Using CP2K with LDA, the effective hole mass, minimum direct gap and effective electron mass were calculated for 13 crystals that contain scandium. The table below shows what came out. Before these calculations, the crystal structures had been relaxed with r2SCAN. The mean atomic mass is not a result of the calculations. It follows directly from the chemical formula.

| crystal | structure | hole mass (mₑ) | minimum direct gap (eV) | mean atomic mass (u) | electron mass (mₑ) |
|---|---|---|---|---|---|
| ScInO3 | R-3 | 1.81 | 3.310 | 42 | 0.432 |
| ScZn3InO6 | R3m | 1.48 | 1.037 | 41 | 0.259 |
| YScInN3 | I4mm | 0.37 | 0.550 | 48 | 0.272 |
| ScIn3N4 | Pm | 0.31 | 0.708 | 56 | 0.137 |
| ScAl2B5P8 | Cm | 0.34 | 0.370 | 25 | 0.347 |
| ScAlN2 | Cm | 0.33 | 0.527 | 25 | 0.222 |
| Sc3Al3Ga2N8 | Cm | 0.48 | 1.502 | 29 | 0.693 |
| ScIn2N3 | P3m1 | 0.42 | 0.682 | 53 | 0.141 |
| Sc5AlN6 | R32 | 0.38 | 1.552 | 28 | 0.426 |
| Sc3Zn2AlO8 | R-3m | 0.97 | 3.125 | 30 | 0.375 |
| ScIn5N6 | P31m | 0.36 | 0.665 | 59 | 0.121 |
| ScIn5N6 | P3m1 | 0.20 | 0.298 | 59 | 0.068 |
| Y6ScInN8 | C2/m | 0.51 | 0.635 | 50 | 0.256 |

The effective electron mass spans a range from 0.068 mₑ for ScIn5N6 (P3m1) up to 0.693 mₑ for Sc3Al3Ga2N8. These are the smallest and largest values in the table. In this table, a higher mean atomic mass mostly comes with a smaller effective electron mass. We should read this as a tendency, since not every pair of crystals follows it. One exception is given by ScInO3 and ScAlN2, with values of mean atomic mass of 42 u and 25 u and values of effective electron mass of 0.432 mₑ and 0.222 mₑ. Here the crystal with the higher mean atomic mass, ScInO3, has the larger effective electron mass.